Results for point defects in crystals that contain indium: change in volume per atom and distance to the site's neighbours

Calculated with PBEsol in Quantum ESPRESSO, the change in volume per atom and distance to the site's neighbours of 7 point defects in crystals that contain indium are collected in the table below.

| crystal | crystal structure | defect | change in volume (%) | mean distance to neighbours (Å) |
|---|---|---|---|---|
| LiInO | P4/mmm | 25% Mg, −1.5% biaxial strain in the (001) plane | 4.6 | 2.04 |
| LiInO2 | I4_1/amd | 25% Ti | -2.3 | 2.03 |
| InCuSe2 | I-42d | 25% Si | -2.3 | 2.45 |
| GaInO3 | P6_3/mmc | 5.56% F | 2.1 | 2.27 |
| ScIn5N6 | R3 | C-doped, cell of 24 atoms | 0.8 | 2.17 |
| In5As3P2 | R3m | Si-doped, cell of 30 atoms | 0.0 | 2.56 |
| Ga2In5Sb7 | R3m | 14.3% Te | 2.5 | 2.91 |

The largest distance to the site's neighbours in the table belongs to Ga2In5Sb7 with 14.3% Te, at 2.91 Å, and the smallest to LiInO2 with 25% Ti, at 2.03 Å. The change in volume per atom does not follow the distance to the site's neighbours in any clear way here. The distance to the site's neighbours barely differs between LiInO with 25% Mg (2.04 Å) and LiInO2 with 25% Ti (2.03 Å), while the change in volume per atom does: 4.6 % against -2.3 %. A mean distance to the site's neighbours of 2.11 Å holds for the 3 crystals that contain oxygen. The remaining ones average 2.52 Å.